The table lists minimum direct gaps for 7 crystals of space group P3m1, calculated with LDA in SIESTA. The calculations use structures relaxed previously with HSE06. Mean atomic masses come from the chemical formulas, not from the calculations.

| crystal | minimum direct gap (eV) | mean atomic mass (u) |
|---|---|---|
| AgGaS2 | 1.04 | 60 |
| MgS | 3.31 | 28 |
| ZnS | 2.10 | 49 |
| AlGa2N3 | 2.61 | 35 |
| RbGaSbH | 0.54 | 69 |
| CdS | 1.02 | 72 |
| MgSnPbSe3 | 0.26 | 98 |

No crystal in the table exceeds MgS in minimum direct gap (3.31 eV), and none falls below MgSnPbSe3 (0.26 eV). In this table, a higher mean atomic mass usually comes with a smaller minimum direct gap. Not every pair fits. Although the mean atomic mass of CdS is higher than that of RbGaSbH (72 u, 69 u), its minimum direct gap, 1.02 eV, is larger than the 0.54 eV of RbGaSbH.